## Density of states near the Fermi level, formation energy and Fermi velocity of crystals that contain cadmium

Below are 16 crystals that contain cadmium, each with its density of states near the Fermi level, formation energy and Fermi velocity as calculated with PBE in GPAW.

| crystal | DOS within 0.2 eV of the Fermi level (states/eV per atom) | formation energy (eV/atom) | mean Fermi velocity (×10⁵ m/s) |
|---|---|---|---|
| CdFe2Hg (Heusler) | 1.8 | 0.54 | 1.537 |
| CdNi2Ru (Heusler) | 1.4 | 0.29 | 1.724 |
| Li2LaCd (Heusler) | 1.2 | -0.10 | 2.616 |
| Mn2ZnCd (P4/mmm) | 0.8 | 0.20 | 3.290 |
| ZrCd3 (Cu3Au type) | 0.8 | -0.12 | 3.908 |
| MnCdNiAg (P4mm) | 0.6 | 0.23 | 4.020 |
| Mn2CdHg (Heusler) | 0.6 | 0.29 | 4.121 |
| Cd2TeS (R-3m) | 0.3 | -0.35 | 4.765 |
| Cd2BiCl (P-6m2) | 0.3 | -0.31 | 4.778 |
| ZnCdTe2 (R-3m) | 0.5 | -0.21 | 5.361 |
| MnCdTe2 (P4/mmm) | 0.3 | -0.12 | 5.858 |
| Na2CdPb (F-43m) | 0.2 | -0.17 | 6.926 |
| LiMgCdPd (F-43m) | 0.4 | -0.46 | 9.292 |
| CdSb (NiAs type) | 0.5 | 0.12 | 9.541 |
| CdAg2Au (P3m1) | 0.3 | -0.04 | 10.974 |
| InCdAg2 (Pmm2) | 0.3 | -0.04 | 11.467 |

The Fermi velocity ranges from 1.537 ×10⁵ m/s for CdFe2Hg up to 11.467 ×10⁵ m/s for InCdAg2. Crystals with a higher Fermi velocity mostly have a lower density of states near the Fermi level.

CdSb and Cd2TeS go against this. CdSb has the higher Fermi velocity, 9.541 ×10⁵ m/s to 4.765 ×10⁵ m/s, while its density of states near the Fermi level of 0.5 states/eV per atom is higher than the 0.3 states/eV per atom of Cd2TeS. Split the table: 3 crystals contain silver. Their mean Fermi velocity is 8.820 ×10⁵ m/s, against 4.901 ×10⁵ m/s for the rest.